# Table of band gap and effective electron mass for crystals of space group Pmn2_1

We use VASP 6.6.1 to calculate, with LDA, the band gap and effective electron mass of 9 crystals of space group Pmn2_1. The table collects the results. The calculations start from crystal structures that PBEsol has already relaxed. The mean atomic mass does not come from the calculations. It follows from the formula.

```
crystal    band gap (eV)  electron mass (mₑ)  mean atomic mass (u)
LuTaO4               4.4               0.979                  70.0
YTaO4                4.3               0.965                  55.6
ScTaO4               4.0               0.858                  48.3
LaTaO4               3.8               0.752                  64.0
ZrTiO4               3.2               0.919                  33.8
TaNbO5               2.0               0.524                  50.6
Li2CdSnS4            1.8               0.245                  46.7
HfWO5                1.0               0.729                  63.2
RuAsP                0.3               0.699                  69.0
```

Of all entries, LuTaO4 shows the largest effective electron mass (0.979 mₑ), while Li2CdSnS4 shows the smallest effective electron mass (0.245 mₑ). The effective electron mass and the band gap mostly go up together in this table. Compare HfWO5 and TaNbO5. The effective electron mass of HfWO5 is larger, 0.729 mₑ against 0.524 mₑ, but its band gap is smaller: 1.0 eV against 2.0 eV.